**Crystals that contain zinc: volume per atom and band gap**

For 12 crystals that contain zinc we computed the volume per atom and band gap with PBE in VASP 6.6.1, and the results are collected in the table. Measured band gaps are usually larger than those obtained with PBE.

```
crystal    structure  volume per atom (Å³)  band gap (eV)
ZnCuH4          Cmmm                   9.0          0.000
ZnAl3Co12     P4/mmm                  11.4          0.000
ZrZnO3           R3c                  12.1          3.557
MgZn6O7         Imm2                  12.4          0.881
Mn3Zn2Ga      P4/mmm                  13.5          0.000
RbKZn2F6       Fm-3m                  14.4          3.638
CdZnS2          Pmmm                  18.7          0.000
Zn6PbS7          R3m                  21.9          0.617
MnZnSe2         P3m1                  24.8          0.164
ZnCdSe2        I-42d                  26.5          0.746
ZnHg4Se5       I-4m2                  29.3          0.000
K6ZnTe4       P6_3mc                  40.2          1.616
```

We looked for a trend between the volume per atom and the band gap here and found none worth stating. Of the crystals in the table, 3 contain selenium. Their mean volume per atom is 26.9 Å³, while the others have a mean of 17.1 Å³.